## Computed estimated Vickers hardness and Debye temperature for a set of crystals of four elements

This table gives calculated estimated Vickers hardness and Debye temperature for 11 crystals of four elements. The method is PET-MAD-S 1.6, and the program is UPET.

| crystal | estimated Vickers hardness (GPa) | elastic Debye temperature (K) |
|---|---|---|
| Al2GaSbAs2 (P3m1) | 5.3 | 319.9 |
| GaIn6As5P2 (R3m) | 4.1 | 251.9 |
| In4AsPN2 (P-42m) | 5.2 | 293.7 |
| Si8GeSn6C (Cm) | 5.1 | 318.7 |
| In3SbAsN (Cm) | 3.9 | 234.0 |
| Ga3In2AsN4 (P1) | 10.4 | 443.1 |
| Al3Ga2AsP4 (Cm) | 7.0 | 448.6 |
| Ga4In4Sb7As (Pm) | 3.7 | 220.9 |
| Al3Ga2BN6 (P31m) | 20.9 | 859.4 |
| AlGa2As2P (P1) | 6.4 | 367.8 |
| AlGa5As2N4 (P3m1) | 8.8 | 443.0 |

There is a tendency for the estimated Vickers hardness to be higher in crystals whose Debye temperature is higher. Si8GeSn6C and In4AsPN2 go against the tendency. With 318.7 K against 293.7 K, the Debye temperature of Si8GeSn6C is higher, while its estimated Vickers hardness, 5.1 GPa, is lower than that of In4AsPN2, 5.2 GPa. The 5 crystals that contain aluminium have a mean Debye temperature of 487.7 K, the others one of 293.7 K. Of all entries, Al3Ga2BN6 shows the highest Debye temperature and Ga4In4Sb7As the lowest Debye temperature. Whether every crystal here can actually be made is not answered by these calculations. Some are known only on paper.